The table lists the effective hole mass, volume per atom and band gap of 20 crystals of space group R3m, calculated with r2SCAN in the unnamed plane-wave code.

| crystal | hole mass (mₑ) | volume per atom (Å³) | band gap (eV) |
|---|---|---|---|
| SiGe4SnN8 | 0.73 | 10.2 | 2.1 |
| Si7GeC8 | 0.59 | 10.5 | 1.7 |
| YSc2Al2N5 | 0.45 | 10.8 | 0.7 |
| Sc3GaInN5 | 0.61 | 11.2 | 1.5 |
| Si4SnC5 | 0.60 | 11.4 | 1.4 |
| Si4PbC5 | 0.62 | 11.7 | 0.5 |
| Ti2AlNi2P | 0.82 | 14.4 | 0.5 |
| Cu4Se3C4SN4 | 0.57 | 18.9 | 2.3 |
| CuAg3SO | 0.46 | 19.9 | 0.9 |
| ZnAlPS | 0.39 | 20.0 | 2.6 |
| AlCuSeS | 0.44 | 20.2 | 0.5 |
| AuCSN | 0.60 | 21.2 | 1.4 |
| Al2Ga3SbP4 | 0.22 | 21.9 | 0.4 |
| Al3GaCd4As4S4 | 0.25 | 23.9 | 1.6 |
| AlIn4As2P3 | 0.16 | 25.7 | 0.8 |
| Al3Ga4Sb7 | 0.11 | 29.1 | 0.7 |
| BeCd4Te4Se | 0.25 | 31.4 | 1.0 |
| ZnCd4Te4Se | 0.23 | 32.6 | 0.9 |
| AlIn4Sb5 | 0.06 | 34.0 | 0.3 |
| HgPbTe2 | 0.46 | 41.4 | 0.6 |

Among the listed crystals, the effective hole mass is largest for Ti2AlNi2P (0.82 mₑ) and smallest for AlIn4Sb5 (0.06 mₑ). For most pairs of crystals in the table, the one with the larger effective hole mass has the smaller volume per atom. Compared with Al2Ga3SbP4, HgPbTe2 has a larger effective hole mass (0.46 mₑ against 0.22 mₑ) and nevertheless a larger volume per atom (41.4 Å³ against 21.9 Å³). The same deviation occurs for AuCSN relative to YSc2Al2N5. The larger effective hole mass belongs to AuCSN (0.60 mₑ vs. 0.45 mₑ), but its volume per atom is larger (21.2 Å³ vs. 10.8 Å³). The mean effective hole mass is 0.13 mₑ over the 3 entries that contain antimony and 0.48 mₑ over all other entries. These results do not show that every listed crystal can be prepared. Some of the structures are hypothetical.